Calculations with PBE+D3(BJ), carried out in Quantum ESPRESSO 7.5, give the minimum direct gap, lattice parameter a, density and lattice parameter b of the 6 crystals of space group Pmmn listed below.

```
crystal  minimum direct gap (eV)   a (Å)  density (g/cm³)   b (Å)
GaSBr                       1.48  3.5412            4.386  5.0495
AlOF                        5.54  2.8677            3.350  3.6705
AlIO                        2.16  3.5072            4.919  3.6521
InBrO                       2.20  3.6568            5.413  4.0780
AlClO                       5.94  3.1541            2.889  3.6424
InClO                       2.66  3.5565            4.676  4.1053
```

In most cases, a crystal with a larger lattice parameter a also has a higher density. An exception to the tendency is found in GaSBr and AlIO, where the lattice parameter a is larger for GaSBr (3.5412 Å versus 3.5072 Å) while the density of GaSBr is lower (4.386 g/cm³ versus 4.919 g/cm³). With 3.6568 Å, InBrO shows the largest lattice parameter a of the set, whereas AlOF, at 2.8677 Å, shows the smallest lattice parameter a.